**The lattice parameter c and volume per atom of crystals of the NiAs type that contain nitrogen as calculated**

The table below lists 7 crystals of the NiAs type that contain nitrogen together with their lattice parameter c and volume per atom, all of which were calculated with MACE-MPA-0 in MACE 0.3.16.

```
crystal  c (Å)  volume per atom (Å³)
BN       3.931                  5.37
CrN      5.018                  8.21
VN       5.248                  8.91
GaN      5.018                  9.69
WN       5.783                  9.94
InN      5.702                 13.15
PaN      6.024                 15.52
```

On the whole, the lattice parameter c and the volume per atom rise together: where the lattice parameter c is larger, the volume per atom is mostly larger too, with some exceptions. A counterexample is provided by VN, whose lattice parameter c of 5.248 Å is larger than the 5.018 Å of GaN, while its volume per atom (8.91 Å³) is nevertheless smaller than the 9.69 Å³ of GaN.